The mean nearest-neighbour distance, lattice parameter c and formation energy of the 9 crystals of space group P6_3/mcm in the following table are calculated values, obtained with PBEsol as implemented in the unnamed code.

```
crystal,mean nearest-neighbour distance (Å),c (Å),formation energy (eV/atom)
La5Sn3,3.268,6.81,-0.70
Th5Bi3,3.215,6.40,-0.45
La5Pb3Cl,3.188,6.78,-0.97
La5Pb3C,3.028,6.79,-0.53
Ta5Ge3,2.622,5.28,-0.34
Ta5Si3,2.589,5.22,-0.56
Mo5Ge3,2.536,5.09,-0.07
Ta5C3,2.308,5.07,0.04
Zr3C2N,2.301,5.35,-1.15
```

The lattice parameter c is largest for La5Sn3, at 6.81 Å, and smallest for Ta5C3, at 5.07 Å. There is a general tendency for the lattice parameter c to be larger in crystals whose mean nearest-neighbour distance is larger. This is not without exceptions. Th5Bi3, whose mean nearest-neighbour distance of 3.215 Å is larger than that of La5Pb3C (3.028 Å), has a lattice parameter c of 6.40 Å, which is smaller than the 6.79 Å of La5Pb3C. A mean lattice parameter c of 6.79 Å is found for the 3 crystals that contain lanthanum, against 5.40 Å for all other entries. The lattice parameter c increases step by step along the series Ta5C3 5.07 Å, Ta5Si3 5.22 Å, Ta5Ge3 5.28 Å.